Here we have 8 crystals of three elements. For each one the table gives the elastic constant C12 and elastic constant C44. These are calculated values, from PET-OMAD-S runs in UPET.

| crystal | C12 (GPa) | C44 (GPa) |
|---|---|---|
| NaSrSb (half-Heusler) | 14.5 | 9.3 |
| NbAu3Se4 (P-43m) | 19.6 | 14.7 |
| GaInBi2 (P3m1) | 30.0 | 12.8 |
| MgZnTe2 (P3m1) | 32.0 | 12.8 |
| Rb3TaO8 (I-42m) | 33.1 | 8.4 |
| Ga4InAs5 (R3m) | 37.5 | 28.7 |
| GaAl3As4 (R3m) | 42.7 | 31.8 |
| GaAuTe2 (R-3m) | 54.5 | 45.9 |

- Now compare elastic constant C12 and elastic constant C44. Crystals with a higher elastic constant C12 mostly have a higher elastic constant C44 as well. This is a tendency, not a strict rule.
- The trend does not hold for every pair. Compare Rb3TaO8 with NbAu3Se4. The elastic constant C12 of Rb3TaO8 is 33.1 GPa, that of NbAu3Se4 is 19.6 GPa. But the elastic constant C44 of Rb3TaO8 is lower, at 8.4 GPa against 14.7 GPa.
- Split the table in two. The 4 crystals that contain gallium have a mean elastic constant C44 of 29.8 GPa. The others have a mean of 11.3 GPa.
- Start with the extremes. GaAuTe2 has the highest elastic constant C44 in the table, at 45.9 GPa. Rb3TaO8 has the lowest, at 8.4 GPa.